Calculations with PET-OMat-S+D3(BJ) in UPET provided the volumes per atom of the 9 crystals of space group P2_1/c that contain oxygen collected in the following table. The mean atomic mass follows from the formula of each compound and is included for reference, not as a calculated result.

| crystal | mean atomic mass (u) | volume per atom (Å³) |
|---|---|---|
| AlH3O3 | 11.1 | 7.2 |
| GaH3O3 | 17.2 | 7.9 |
| LiCO2 | 12.7 | 9.3 |
| InH3O3 | 23.7 | 9.5 |
| TiO2 | 26.6 | 9.7 |
| TaNO | 70.3 | 10.7 |
| HfO2 | 70.2 | 11.5 |
| ScOF | 26.7 | 11.6 |
| Y2Si2O7 | 31.5 | 13.0 |

The mean atomic mass and the volume per atom vary largely in the same direction: a higher mean atomic mass usually coincides with a larger volume per atom. A counterexample is provided by TaNO and ScOF. With a mean atomic mass of 70.3 u, TaNO exceeds the 26.7 u of ScOF in this respect, yet its volume per atom is smaller: 10.7 Å³, as opposed to 11.6 Å³ for ScOF. The values of the volume per atom span the interval between 7.2 Å³, found for AlH3O3, and 13.0 Å³, found for Y2Si2O7.